Calculated values of basal-plane lattice thermal conductivity at 300 K, maximum zone-centre phonon frequency without LO shift and formation energy follow for 10 crystals of space group P3m1 that contain selenium. Method: r2SCAN. Program: unnamed code.

| crystal | basal-plane lattice thermal conductivity at 300 K (W/(m K)) | max. phonon at Γ, no LO shift (cm⁻¹) | formation energy (eV/atom) |
|---|---|---|---|
| Cd2Hg2Te3Se | 0.94 | 164.4 | -0.380 |
| ZnCd3Se4 | 4.70 | 220.8 | -0.762 |
| InCuSe2 | 4.80 | 230.7 | -0.490 |
| MgCd3Te2Se2 | 5.13 | 271.4 | -0.772 |
| Zn6Te3Se2S | 8.28 | 312.4 | -0.677 |
| Mg2ZnCdSe4 | 7.62 | 321.3 | -1.119 |
| Zn5HgSe2S4 | 3.82 | 335.2 | -0.803 |
| Zn3CdSeS3 | 11.16 | 338.2 | -0.892 |
| Zn6SeS5 | 20.42 | 338.7 | -0.963 |
| Zn5CdSe2S4 | 10.33 | 340.4 | -0.902 |

The formation energy of Cd2Hg2Te3Se is the highest in the set (-0.380 eV/atom). The formation energy of Mg2ZnCdSe4 is the lowest (-1.119 eV/atom). The trend is negative. Crystals whose formation energy is higher usually show a lower maximum zone-centre phonon frequency without LO shift. An exception: Zn3CdSeS3 has a higher formation energy than Mg2ZnCdSe4 (-0.892 eV/atom, -1.119 eV/atom), but a higher maximum zone-centre phonon frequency without LO shift (338.2 cm⁻¹, 321.3 cm⁻¹). Mean formation energy: -0.874 eV/atom for the 7 crystals that contain zinc, -0.547 eV/atom for the rest.